## Computed density, mean nearest-neighbour distance, maximum zone-centre phonon frequency without LO shift and minimum optical phonon frequency of selected elemental crystals

Calculated values of density, mean nearest-neighbour distance, maximum zone-centre phonon frequency without LO shift and minimum optical phonon frequency for 17 elemental crystals follow. Method: PET-OMat-S. Program: UPET.

```
crystal,density (g/cm³),mean nearest-neighbour distance (Å),"max. phonon at Γ, no LO shift (cm⁻¹)",min. optical phonon at Γ (cm⁻¹)
Re (hcp),20.6,2.755,110.4,104.2
Ge (hcp),6.2,3.005,111.3,95.3
Sn (I4_1/amd),6.9,3.094,113.7,59.0
Lu (hcp),9.8,3.425,114.0,65.6
Y (hcp),4.5,3.537,141.0,77.2
Ta (P6/mmm),16.1,2.715,144.8,-102.7
Sb (R-3m),6.3,2.950,148.8,116.5
Zn (hcp),7.2,2.712,168.8,65.2
Mo (P6/mmm),9.9,2.573,195.8,-199.5
Os (hcp),22.0,2.698,205.6,158.9
Ga (Cmce),5.7,2.529,222.2,63.2
Rh (hcp),12.1,2.701,242.0,133.5
Cu (P6_3/mmc),8.9,2.552,246.3,75.9
Ge (C2/m),4.8,2.480,290.2,57.2
Ni (P6_3/mmc),9.0,2.478,298.1,99.7
Si (I4_1/amd),3.0,2.482,313.8,121.0
Si (Cmcm),2.1,2.353,509.9,57.7
```

In most cases, the maximum zone-centre phonon frequency without LO shift is lower where the mean nearest-neighbour distance is larger. Y has a larger mean nearest-neighbour distance than Re (3.537 Å against 2.755 Å). Its maximum zone-centre phonon frequency without LO shift is nevertheless higher: 141.0 cm⁻¹ against 110.4 cm⁻¹. Of all entries, Si (Cmcm) shows the highest maximum zone-centre phonon frequency without LO shift (509.9 cm⁻¹) and Re the lowest maximum zone-centre phonon frequency without LO shift (110.4 cm⁻¹). Phonon table: negative values mark imaginary frequencies. Any imaginary frequency indicates that the structure is not stable in this arrangement.